Band gap and shear modulus calculated for crystals of space group Pm-3m

For 12 crystals of space group Pm-3m we have calculated the band gap and shear modulus with PBEsol, using Quantum ESPRESSO, and the results are collected in the following table. The mean atomic mass in the table is not a result of the calculations. It follows directly from the formula.

| crystal | band gap (eV) | mean atomic mass (u) | shear modulus (GPa) |
|---|---|---|---|
| Na4IBr3 | 3.88 | 57.32 | 11 |
| La4As3P | 0.00 | 101.42 | 43 |
| K4HBr3 | 3.32 | 49.64 | 9 |
| Sc3PbSe4 | 0.00 | 82.24 | 37 |
| K4H3Cl | 3.22 | 24.36 | 11 |
| CsNa3Cl4 | 3.60 | 42.96 | 10 |
| CsLi3F4 | 3.32 | 28.72 | 17 |
| KNa3Br4 | 3.91 | 53.46 | 11 |
| CsLi3Br4 | 2.95 | 59.17 | 9 |
| Cs3RbH4 | 1.60 | 61.03 | 8 |
| Na4H3Cl | 3.23 | 16.30 | 17 |
| Li4H3Cl | 3.88 | 8.28 | 30 |

If one sorts the table by band gap, the shear modulus shows no clear pattern along the list. Averaged over the 4 crystals that contain bromine, the shear modulus comes to 10 GPa, compared with 22 GPa for the rest.

It is worth remembering that PBEsol usually underestimates band gaps compared with measurement.